**Summary of elastic constant C11 and shear modulus for crystals that contain sulfur**

Calculations with MACE-MPA-0+D3(BJ) in MACE gave the elastic constant C11 and shear modulus listed here for 7 crystals that contain sulfur.

```
crystal  structure  C11 (GPa)  shear modulus (GPa)
In2SeS      P6_3mc      76.57                   20
In4SeS3        R3m      78.75                   20
Sn2Se3S       P3m1      98.27                   18
Al2SeS         R3m     100.27                   22
Al2SeS       P-6m2     100.61                   23
ZrSeS         P3m1     126.83                   23
ZrSiS       P4/nmm     299.81                  113
```

Of all entries, the shear modulus was highest for ZrSiS (113 GPa) and lowest for Sn2Se3S (18 GPa). On the whole, the elastic constant C11 rose with the shear modulus, though not in every case. In2SeS and Sn2Se3S went against this. In2SeS had the higher shear modulus, 20 GPa against 18 GPa, but its elastic constant C11, 76.57 GPa, was lower than the 98.27 GPa of Sn2Se3S.